### Crystals of space group R-3m that contain oxygen, computed band gap, mean nearest-neighbour distance and Fermi velocity

This entry records calculated band gap, mean nearest-neighbour distance and Fermi velocity for 12 crystals of space group R-3m that contain oxygen. All values were obtained with PBEsol as implemented in Quantum ESPRESSO 7.5.

```
crystal,band gap (eV),mean nearest-neighbour distance (Å),mean Fermi velocity (×10⁵ m/s)
VGaO2,0.00,2.00,3.1
CrAgO2,0.00,2.01,1.7
MgCoO2,0.00,2.08,1.4
NaVO2,0.00,2.11,0.9
TlAgO2,0.00,2.11,2.3
NaTiO2,0.00,2.13,2.0
AlHgO2,0.00,2.14,3.6
LiCdO2,0.00,2.19,2.0
Mn2SeO,0.00,2.29,3.7
CdAgO2,0.00,2.32,3.7
Sn2CO,0.00,2.42,6.2
Cd2SeO,0.00,2.52,3.5
```

- Cd2SeO shows the largest mean nearest-neighbour distance, 2.52 Å, whereas VGaO2 shows the smallest, 2.00 Å.
- On the whole, the mean nearest-neighbour distance is larger where the Fermi velocity is higher, though the tendency is not strict.
- Comparing VGaO2 with NaVO2 gives a counterexample. The Fermi velocity is higher for VGaO2 (3.1 ×10⁵ m/s against 0.9 ×10⁵ m/s), while the mean nearest-neighbour distance is smaller (2.00 Å against 2.11 Å).
- The same departure is seen for Mn2SeO relative to Cd2SeO. Although Mn2SeO has the higher Fermi velocity (3.7 ×10⁵ m/s against 3.5 ×10⁵ m/s for Cd2SeO), its mean nearest-neighbour distance, 2.29 Å, is smaller than that of Cd2SeO, which is 2.52 Å.